This table gives the volume per atom, bulk modulus, phonon-limited resistivity at 300 K and elastic constant C44 of 6 crystals that contain hydrogen, as obtained from PBEsol calculations carried out in the unnamed code.

```
crystal	volume per atom (Å³)	bulk modulus (GPa)	resistivity from phonons at 300 K (μΩ cm)	C44 (GPa)
HfH2 (I4/mmm)	8.5	155	11.78	43.6
ZrH2 (I4/mmm)	8.9	141	12.66	35.5
LuH2 (fluorite)	10.2	98	11.81	81.9
LaH2 (fluorite)	14.6	67	16.28	47.5
ScH2 (fluorite)	8.8	103	11.10	83.1
TiH2 (I4/mmm)	7.0	151	23.52	21.1
```

At the two ends of the range in phonon-limited resistivity at 300 K are TiH2, with 23.52 μΩ cm, and ScH2, with 11.10 μΩ cm. Looking down the table, one sees that the elastic constant C44 mostly runs opposite to the phonon-limited resistivity at 300 K: crystals with a higher phonon-limited resistivity at 300 K usually have a lower elastic constant C44. The trend does not hold for LuH2 and HfH2. Although LuH2 has the higher phonon-limited resistivity at 300 K of the two (11.81 μΩ cm against 11.78 μΩ cm), its elastic constant C44 is higher than that of HfH2 (81.9 GPa against 43.6 GPa). The phonon-limited resistivity at 300 K decreases at each step of the series TiH2 23.52 μΩ cm, ZrH2 12.66 μΩ cm, HfH2 11.78 μΩ cm, in which one element moves down its group while the rest stays the same.